Calculated mean nearest-neighbour distances of crystals that contain nitrogen

Runs with PET-MAD-S 1.6+D3(BJ) in UPET 0.3.1 give the mean nearest-neighbour distances of 12 crystals that contain nitrogen shown below. The calculations do not produce the mean atomic mass. The formula determines it. Some of these crystals exist only on paper. Whether each can be made lies outside what these calculations show.

| crystal | structure | mean nearest-neighbour distance (Å) | mean atomic mass (u) |
|---|---|---|---|
| H4C8N | P-1 | 1.1691 | 8.8 |
| BC2N | P222_1 | 1.5454 | 12.2 |
| GaB3AsN3 | Cm | 1.5588 | 27.4 |
| AlBN2 | P-4m2 | 1.6875 | 16.5 |
| MoSiN2F4 | Amm2 | 1.6998 | 28.5 |
| Al3InB2N6 | P1 | 1.7069 | 25.1 |
| AlGa2N3 | Imm2 | 1.9027 | 34.7 |
| YAl3N4 | Pm | 1.9121 | 28.2 |
| Hf3N4 | I-43d | 2.0532 | 84.5 |
| Y2Sc3N5 | C2/m | 2.2405 | 38.3 |
| TiIN | Pmmn | 2.2713 | 62.9 |
| YInN2 | Cm | 2.3396 | 57.9 |

Crystals with a higher mean atomic mass tend to have a larger mean nearest-neighbour distance as well. Exceptions exist, among them Hf3N4 and YInN2. The mean atomic mass of Hf3N4 is higher (84.5 u versus 57.9 u), while its mean nearest-neighbour distance is smaller (2.0532 Å versus 2.3396 Å). Of all entries, YInN2 has the largest mean nearest-neighbour distance, 2.3396 Å, and H4C8N the smallest, 1.1691 Å.